Calculated values of the formation energy, volume per atom and onset of strong absorption for 9 crystals that contain vanadium are collected in the table. The calculations used r2SCAN in VASP 6.6.1.

| crystal | structure | formation energy (eV/atom) | volume per atom (Å³) | onset of absorption above 10 per μm (eV) |
|---|---|---|---|---|
| VAgO3 | R-3 | -1.8642 | 11.87 | 1.948 |
| VAuO3 | R-3 | -1.5666 | 12.14 | 1.483 |
| VCuO3 | R-3 | -1.9578 | 9.89 | 0.904 |
| LiVO3 | R-3 | -2.5709 | 9.64 | 3.130 |
| VInO3 | R3c | -2.2157 | 11.34 | 2.898 |
| CaNbVO6 | Cm | -2.9900 | 13.00 | 3.077 |
| VTlF8 | Amm2 | -2.5146 | 13.33 | 3.452 |
| VIn3O6 | R3 | -2.0251 | 12.12 | 3.410 |
| V2MoO8 | Cmm2 | -2.3187 | 13.00 | 2.619 |

On the whole, the onset of strong absorption is lower where the formation energy is higher. Compare VTlF8 with CaNbVO6. The formation energy of VTlF8 is higher (-2.5146 eV/atom against -2.9900 eV/atom), while its onset of strong absorption is higher (3.452 eV against 3.077 eV).

For the onset of strong absorption, the extremes are VTlF8 at 3.452 eV and VCuO3 at 0.904 eV. For VCuO3 0.904 eV, VAgO3 1.948 eV, VAuO3 1.483 eV, where a single element moves down its group, the onset of strong absorption shows no steady trend.